For 8 point defects in crystals that contain magnesium we calculated the change in volume per atom and distance to the site's neighbours with PET-OMat-S, using UPET 0.3.1. The results are collected in the table below.

```
crystal    crystal structure                                         defect  change in volume (%)  mean distance to neighbours (Å)
MgZnO2                Pmn2_1  25% Al, +2% biaxial strain in the (001) plane                   0.5                           1.8264
Mg3SbAs                 Pmm2                                       12.5% Ge                  -1.3                           2.7195
MgHgTeSe                P3m1                                       11.1% Al                  -0.3                           2.6121
Mg3B2O6                 Pnnm                                       12.5% Hg                   5.4                           2.0893
MgSiN2                Pna2_1                                         25% Al                   3.2                           1.8814
MgZn2               P6_3/mmc                                         25% Li                  -1.4                           3.0606
Mg3Zn2O5                C2/m                     Ag-doped, cell of 30 atoms                   2.1                           2.2902
MgZnCdTe3               P3m1                      B-doped, cell of 24 atoms                  -2.4                           2.4043
```

The distance to the site's neighbours broadly decreases as the change in volume per atom increases across the table. This tendency is not without exceptions. Mg3SbAs with 12.5% Ge has a larger change in volume per atom than B-doped MgZnCdTe3 (-1.3 % against -2.4 %), yet its distance to the site's neighbours is larger (2.7195 Å against 2.4043 Å). At 3.0606 Å, the distance to the site's neighbours of MgZn2 with 25% Li is the largest in the set. The smallest value, 1.8264 Å, belongs to MgZnO2 with 25% Al. The 3 crystals that contain oxygen have a mean distance to the site's neighbours of 2.0686 Å, compared with 2.5356 Å for the remainder.